Bulk modulus, static permittivity and transverse speed of sound of crystals of space group Cm that contain nitrogen

The values in this table are calculated bulk modulus, static permittivity and transverse speed of sound for 10 crystals of space group Cm that contain nitrogen, obtained with PBEsol as implemented in VASP.

| crystal | bulk modulus (GPa) | static relative permittivity | transverse speed of sound (km/s) |
|---|---|---|---|
| CuAg2Se2C3SN3 | 36 | 6.2 | 1.59 |
| BaSrHN | 38 | 18.8 | 2.17 |
| As2PN5 | 105 | 13.1 | 4.04 |
| YAlGaInN4 | 143 | 12.1 | 3.05 |
| GaBAsN | 144 | 14.1 | 4.10 |
| AlGaInN3 | 171 | 10.8 | 3.93 |
| YScAlInN4 | 191 | 45.7 | 4.48 |
| ScAlIn2N4 | 198 | 43.5 | 4.19 |
| Al2GaB3N6 | 250 | 10.3 | 5.93 |
| AlBN2 | 263 | 9.6 | 7.01 |

The highest transverse speed of sound in the table belongs to AlBN2, at 7.01 km/s, and the lowest to CuAg2Se2C3SN3, at 1.59 km/s. The transverse speed of sound and the bulk modulus tend to rise together: a higher transverse speed of sound usually goes with a higher bulk modulus. As2PN5 and YAlGaInN4 go against this tendency. The transverse speed of sound of As2PN5 is higher (4.04 km/s against 3.05 km/s), yet its bulk modulus is lower: 105 GPa against 143 GPa.